## Shear modulus, density and transverse speed of sound in crystals of space group Fdd2

The table below lists 13 crystals of space group Fdd2. For each crystal it gives the shear modulus, density and transverse speed of sound. All values were calculated with PET-OMat-S in UPET.

```
crystal	shear modulus (GPa)	density (g/cm³)	transverse speed of sound (km/s)
Sr3As2	12.18	3.651	1.8
Ca2AlPd2	23.47	4.750	2.2
Eu2AlPd2	23.51	7.752	1.7
Au2O3	38.44	10.602	1.9
In2O3	53.35	7.207	2.7
TiAlAs	72.84	5.183	3.7
WSiGe	75.92	10.833	2.6
MoSiGe	86.76	7.494	3.4
Nb3AsP2	98.33	6.873	3.8
Al2O3	113.07	3.935	5.4
ZrHfN2	141.60	10.355	3.7
NbVN2	219.57	7.181	5.5
TaNbN2	220.30	11.356	4.4
```

Now compare the shear modulus with the transverse speed of sound. Crystals with a higher shear modulus mostly have a higher transverse speed of sound as well. This is a tendency, not a strict rule. Be careful with this trend. For MoSiGe, the shear modulus is 86.76 GPa and the transverse speed of sound is 3.4 km/s. For TiAlAs, the shear modulus is 72.84 GPa and the transverse speed of sound is 3.7 km/s. Here the higher shear modulus comes with a transverse speed of sound that is lower. The transverse speed of sound is highest for NbVN2. Its value is 5.5 km/s. The transverse speed of sound is lowest for Eu2AlPd2. Its value is 1.7 km/s. Let us compare averages. The 3 crystals that contain niobium have a mean transverse speed of sound of 4.6 km/s. The rest have a mean transverse speed of sound of 2.9 km/s.